## Maximum shift of a host atom and outward shift of the neighbours of point defects in crystals that contain palladium

The following 9 point defects in crystals that contain palladium were calculated with MEAM in LAMMPS, and the table reports their maximum shift of a host atom and outward shift of the neighbours.

```
crystal  crystal structure                                                                              defect  max. shift of a host atom (Å)  mean outward shift of neighbours (Å)
Pd4Mo                 R-3m                                                 Pd-on-Mo antisite, cell of 35 atoms                          0.010                                -0.005
FePd             NiAs type                                                        Fe vacancy, cell of 35 atoms                          0.015                                 0.000
Pd                P6_3/mmc  Pd vacancy (site 1 of 2), +1% biaxial strain in the (0001) plane, cell of 35 atoms                          0.018                                -0.015
Ni3Pd2              I4/mmm                         Pd-on-Ni antisite (next to 4 Ni and 8 Pd), cell of 25 atoms                          0.038                                 0.030
Ni2Pd                P-3m1                                                        Pd vacancy, cell of 26 atoms                          0.047                                -0.021
NiPd                  C2/m                               Pd vacancy (next to 10 Ni and 2 Pd), cell of 23 atoms                          0.054                                -0.009
Co2Pd                 Immm                                                        Pd vacancy, cell of 26 atoms                          0.055                                -0.030
CuPd7                Fm-3m                               Pd vacancy (next to 2 Cu and 10 Pd), cell of 31 atoms                          0.074                                -0.013
Y3Pd4                  R-3                                                  Pd-on-Y antisite, cell of 28 atoms                          0.344                                -0.121
```

Crystals with a larger outward shift of the neighbours tend to have a smaller maximum shift of a host atom, although the trend is not without exceptions. One departure concerns the Pd-on-Ni antisite in Ni3Pd2 and the Pd-on-Mo antisite in Pd4Mo. The outward shift of the neighbours is 0.030 Å for the Pd-on-Ni antisite in Ni3Pd2 and -0.005 Å for the Pd-on-Mo antisite in Pd4Mo, while the maximum shift of a host atom is 0.038 Å and 0.010 Å respectively, so the maximum shift of a host atom of the Pd-on-Ni antisite in Ni3Pd2 is larger despite the larger outward shift of the neighbours.

A further exception is the Pd vacancy in NiPd compared with the Pd vacancy in Pd: the outward shift of the neighbours of the Pd vacancy in NiPd is larger (-0.009 Å against -0.015 Å), yet its maximum shift of a host atom is larger (0.054 Å against 0.018 Å). The largest maximum shift of a host atom in the table belongs to the Pd-on-Y antisite in Y3Pd4 (0.344 Å), and the smallest to the Pd-on-Mo antisite in Pd4Mo (0.010 Å).